**Ionisation energy, band gap and electron affinity of films with (010) faces: calculated values**

The table lists the ionisation energy, band gap and electron affinity of 12 films with (010) faces, which I calculated with r2SCAN in the unnamed plane-wave code. The geometries used here had been relaxed with PBEsol in advance.

| crystal | crystal structure | film | ionisation energy (eV) | band gap (eV) | electron affinity (eV) |
|---|---|---|---|---|---|
| HfTiO4(010) | Pc | 14.8 Å | 7.64 | 3.37 | 4.276 |
| NbAlO4(010) | Pnc2 | 11.5 Å | 7.59 | 3.43 | 4.155 |
| SbPO4(010) | P2_1/m | 10.9 Å | 7.06 | 3.97 | 3.090 |
| Mg5Se2S3(010) | Cm | 6.1 Å | 6.20 | 3.40 | 2.801 |
| Na2Ag3Cl5(010) | C2/m | 7.9 Å | 5.51 | 2.55 | 2.961 |
| Al3SbAsP(010) | Cm | 6.1 Å | 5.51 | 0.41 | 5.099 |
| AlGa4InAs2P4(010) | Cm | 5.9 Å | 5.47 | 0.38 | 5.088 |
| AlBP2(010) | Cm | 6.6 Å | 5.40 | 1.07 | 4.325 |
| Cs3Rb3IBr2Cl3(010) | Cmm2 | 8.7 Å | 5.36 | 4.61 | 0.745 |
| AlGaIn2As4(010) | Cm | 6.2 Å | 5.26 | 0.59 | 4.670 |
| Ga2In2BiP3(010) | Cm | 10.2 Å | 4.86 | 0.91 | 3.955 |
| Na2PbO2(010) | P2_12_12_1 | 13.5 Å | 4.13 | 2.52 | 1.619 |

The band gap ranges from 0.38 eV for AlGa4InAs2P4(010) to 4.61 eV for Cs3Rb3IBr2Cl3(010). Most crystals with a larger band gap have a smaller electron affinity. Compared with Na2PbO2(010), NbAlO4(010) has a larger band gap (3.43 eV against 2.52 eV) and still an electron affinity that is larger (4.155 eV against 1.619 eV). Taking the 3 crystals that contain arsenic separately, I get a mean band gap of 0.46 eV. The other crystals average 2.87 eV.